For 15 crystals that contain zirconium, the effective electron mass and band gap given below were calculated with mBJ, using VASP. The structures used here had been relaxed previously with a separate method, r2SCAN.

```
crystal	electron mass (mₑ)	band gap (eV)
ZrGe2O6 (C222)	2.012	6.5
ZrHf2SnSe8 (I-42m)	0.663	0.9
BaZrHfPbO6 (I-4)	0.536	4.4
BaSr2Zr3O9 (P4/mmm)	0.600	4.2
ZrSn2Pb3O9 (Pmm2)	0.418	2.8
BaSrZrSnO6 (I-4)	0.526	5.2
ZrSnPb2O6 (Pm)	0.457	3.4
ZrHf2SnO8 (I-42m)	1.481	5.3
ZrTeH2O6 (R-3)	1.039	4.0
Ca2ZrTiO6 (Fm-3m)	0.750	3.5
Sr3Zr2HfO9 (P4/mmm)	0.629	4.4
KLaZr2O6 (Pmm2)	3.986	3.7
BaZr2PbO6 (Cm)	0.783	4.3
ZrTiPb2O6 (R3m)	1.844	3.2
ZrHf2SnS8 (I-42m)	0.657	1.6
```

The largest and smallest values of the band gap are those of ZrGe2O6 (6.5 eV) and ZrHf2SnSe8 (0.9 eV). For these crystals, the band gap and the effective electron mass appear unrelated. Along ZrHf2SnO8 5.3 eV, ZrHf2SnS8 1.6 eV, ZrHf2SnSe8 0.9 eV, one element descends its group, and each step lowers the band gap.